## Crystals of space group Imma that contain oxygen and their band gap and lattice parameter a

This section treats 18 crystals of space group Imma that contain oxygen. The table gives their band gap and lattice parameter a, each computed with PBEsol in SIESTA 5.4.2.

```
crystal    band gap (eV)  a (Å)
LuAlO3             4.442   5.17
YAlO3              4.292   5.20
AlInO3             1.689   5.26
LaAlO3             3.720   5.35
ZnSnO2             1.321   5.49
LiNiO2             0.000   5.61
Li2CoNiO4          0.000   5.65
SrNbO3             0.000   5.67
MgZnSiO4           3.134   5.71
SrSnO3             1.558   5.74
SrHfO3             3.939   5.75
SrZrO3             3.505   5.79
ScZnAlO4           3.463   5.86
MgZnGeO4           1.828   5.87
ScAlMgO4           4.099   5.89
BaPbO3             0.208   6.05
InGaZnO4           1.596   6.07
Ca3SiO             0.000   6.60
```

Knowing the band gap of a crystal in this table tells little about its lattice parameter a. Averaged over the 6 crystals that contain aluminium, the band gap is 3.618 eV. For the rest of the table it is 1.424 eV.